### Crystals of space group Fd-3m: transverse speed of sound, shear modulus and longitudinal speed of sound

What we had here were 10 crystals of space group Fd-3m, and for each of them we calculated the transverse speed of sound, shear modulus and longitudinal speed of sound with PET-OMat-S, using UPET.

```
crystal	transverse speed of sound (km/s)	shear modulus (GPa)	longitudinal speed of sound (km/s)
NaBiSe2	1.9	21.1	3.310
Pd	2.3	57.9	4.570
LiSbTe2	1.8	17.8	3.216
NbCrN2	3.9	110.2	7.838
FeRu	3.2	100.4	5.214
La2V2O7	3.4	66.5	6.693
RbOs2S6	2.5	29.4	4.449
CsOs2S6	2.5	31.9	4.532
KOs2S6	2.4	27.1	4.424
TiCrN2	4.4	111.1	8.030
```

For longitudinal speed of sound, the range ran from 3.216 km/s for LiSbTe2 up to 8.030 km/s for TiCrN2. Crystals whose shear modulus was higher usually had a longitudinal speed of sound that was higher as well, with some exceptions. One exception was FeRu against La2V2O7. FeRu had the higher shear modulus (100.4 GPa against 66.5 GPa), yet its longitudinal speed of sound was lower, 5.214 km/s against 6.693 km/s. In the series KOs2S6 4.424 km/s, RbOs2S6 4.449 km/s, CsOs2S6 4.532 km/s, where only one element changed down a group, the longitudinal speed of sound went up each time.